Results for point defects in crystals that contain sulfur: change in volume per atom and distance to the site's neighbours

Calculations with PET-OMat-S+D3(BJ) in UPET yield the change in volume per atom and distance to the site's neighbours of 10 point defects in crystals that contain sulfur, which the table collects.

```
crystal     crystal structure                                                                defect  change in volume (%)  mean distance to neighbours (Å)
Zn3CdHgS5                 R3m                                                              16.7% Ga                   1.8                             2.37
MgAl2Se2S2               R-3m  Bi-doped, −2.4% biaxial strain in the (0001) plane, cell of 28 atoms                   1.7                             2.71
LiCrS2                   C2/m                                            Ti-doped, cell of 32 atoms                   0.3                             2.44
Pt3SnSe2S6               P3m1                                            Cl-doped, cell of 36 atoms                   0.0                             2.51
Ga4TeSe2S                P3m1                                            Si-doped, cell of 32 atoms                  -0.3                             2.39
GaInSeS                 P-6m2                                             P-doped, cell of 32 atoms                  -0.3                             2.37
WMoS4                   P-3m1                                            Fe-doped, cell of 48 atoms                  -0.7                             2.31
Sb2S3                    Pnma                                                               8.33% P                  -1.2                             2.59
ZrPtS4                   P3m1                                            Nb-doped, cell of 24 atoms                  -2.0                             2.49
Ga4Te3S                  P3m1                                                              16.7% As                  -3.1                             2.43
```

Between distance to the site's neighbours and change in volume per atom, the values in the table reveal no clear connection. Similar distances to the site's neighbours, 2.44 Å and 2.43 Å, go with clearly different changes in volume per atom in Ti-doped LiCrS2 and Ga4Te3S with 16.7% As: 0.3 % and -3.1 %. No crystal here exceeds Zn3CdHgS5 with 16.7% Ga in change in volume per atom, and none falls below Ga4Te3S with 16.7% As.